For this comparison I took 13 crystals of space group P6_3/mmc and calculated their maximum atomic spin moment and formation energy with PBE, using VASP.

```
crystal	max. spin moment of an atom (μB)	formation energy (eV/atom)
Ti2Ni3Pd3	0.0	-0.506
TiNi2Rh	0.0	-0.500
Hf9V4As	0.0	-0.153
HfTaCr4	0.0	-0.111
Hf9V3WAs	0.0	-0.189
Mn2Rh3C4	0.0	0.428
LaCoAs	0.5	-0.862
ZrVCo6	1.0	-0.129
Fe2Re	1.4	-0.010
Ba3NaRu2O9	1.5	-1.883
CaFe6Ni3As5	2.0	-0.250
Cd9Fe3Si	2.2	0.043
La2MnGa3	3.3	-0.454
```

I looked for a link between the maximum atomic spin moment and the formation energy in these crystals and did not find a clear one. The formation energies range from -1.883 eV/atom for Ba3NaRu2O9 up to 0.428 eV/atom for Mn2Rh3C4.